Crystals of space group I4/mmm, minimum optical phonon frequency and maximum zone-centre phonon frequency without LO shift

The table gives minimum optical phonon frequency and maximum zone-centre phonon frequency without LO shift for 7 crystals of space group I4/mmm, calculated with PET-OMat-S in UPET.

```
crystal   min. optical phonon at Γ (cm⁻¹)  max. phonon at Γ, no LO shift (cm⁻¹)
HgPb4Se5                              -35                                 151.2
Nb5W2                                  50                                 231.5
FePd4Pt3                               56                                 219.1
NiCuSn                                 94                                 226.3
Al3In                                 121                                 234.2
ZrHf2C3                               125                                 612.6
VSi2                                  285                                 392.2
```

Of all entries, VSi2 has the highest minimum optical phonon frequency (285 cm⁻¹) and HgPb4Se5 the lowest (-35 cm⁻¹). Where the minimum optical phonon frequency is higher, the maximum zone-centre phonon frequency without LO shift is mostly higher too. The tendency fails for FePd4Pt3 and Nb5W2: minimum optical phonon frequency 56 cm⁻¹ against 50 cm⁻¹, maximum zone-centre phonon frequency without LO shift 219.1 cm⁻¹ against 231.5 cm⁻¹. The crystal with the higher minimum optical phonon frequency, FePd4Pt3, has the lower maximum zone-centre phonon frequency without LO shift.

Phonon frequencies below zero in the table are imaginary ones. Their presence means the structure does not hold in this form.